### Maximum gap near the Fermi level and distance to the site's neighbours calculated for point defects in crystals that contain tin

This table records the calculated maximum gap near the Fermi level and distance to the site's neighbours for 18 point defects in crystals that contain tin. All calculations were done with HSE06 in the unnamed plane-wave code.

| crystal | crystal structure | defect | max. gap near the Fermi level (eV) | mean distance to neighbours (Å) |
|---|---|---|---|---|
| Sn3TeSe8 | – | I-doped, sheet, cell of 36 atoms | 0.777 | 3.13 |
| SnTe | rock salt | 6.25% S | 0.255 | 3.13 |
| Cd2Sn2Sb3P | C2 | 8.33% Bi | 0.545 | 2.97 |
| ZnCuAgSnTe4 | I-4 | In-doped, cell of 32 atoms | 0.457 | 2.80 |
| Zn2GeSnAs4 | I-4 | In-doped, cell of 40 atoms | 0.808 | 2.61 |
| Cu2ZnSnSe4 | I-4 | Ag-doped, cell of 32 atoms | 0.541 | 2.59 |
| Zn2Sn2Sb3As | C2 | Si-doped, cell of 32 atoms | 0.536 | 2.57 |
| SnS2 | Fd-3m | Se-doped, cell of 24 atoms | 1.661 | 2.52 |
| ZnAg2SnS4 | I-42m | Pb-doped, cell of 32 atoms | 0.955 | 2.51 |
| Si6Ge3Sn | Imm2 | As-doped, cell of 30 atoms | 0.296 | 2.46 |
| SnS | Pnma | Re-doped, cell of 32 atoms | 0.513 | 2.38 |
| CdSnP2 | I-42d | Ge-doped, cell of 40 atoms | 1.204 | 2.36 |
| CaSnO3 | R-3 | Ga-doped, cell of 40 atoms | 4.090 | 2.03 |
| CdSiSnO5 | C2/c | In-doped, cell of 32 atoms | 2.003 | 2.01 |
| ZnSnO3 | R-3 | 7.14% Ta | 3.338 | 2.00 |
| Ca2SnO4 | Pbam | V-doped, cell of 28 atoms | 3.709 | 1.99 |
| Ba2SnO4 | I4/mmm | V-doped, cell of 35 atoms | 3.306 | 1.97 |
| SiSn6O8 | F-43m | Ga-doped, cell of 30 atoms | 1.071 | 1.87 |

The largest maximum gap near the Fermi level in the table was found for Ga-doped CaSnO3 (4.090 eV), the smallest maximum gap near the Fermi level for SnTe with 6.25% S (0.255 eV). On the whole, the distance to the site's neighbours was smaller where the maximum gap near the Fermi level was larger, although the tendency was not strict.

Comparing I-doped Sn3TeSe8 with As-doped Si6Ge3Sn went against the tendency: the maximum gap near the Fermi level of I-doped Sn3TeSe8 was larger (0.777 eV against 0.296 eV), yet its distance to the site's neighbours was larger (3.13 Å against 2.46 Å). Likewise, Re-doped SnS had a distance to the site's neighbours of 2.38 Å while In-doped Zn2GeSnAs4 had one of 2.61 Å, which was larger, even though In-doped Zn2GeSnAs4 had the larger maximum gap near the Fermi level (0.808 eV against 0.513 eV). Among the crystals in the table, 6 contain oxygen. Their mean maximum gap near the Fermi level came to 2.920 eV, while the remaining crystals averaged 0.712 eV.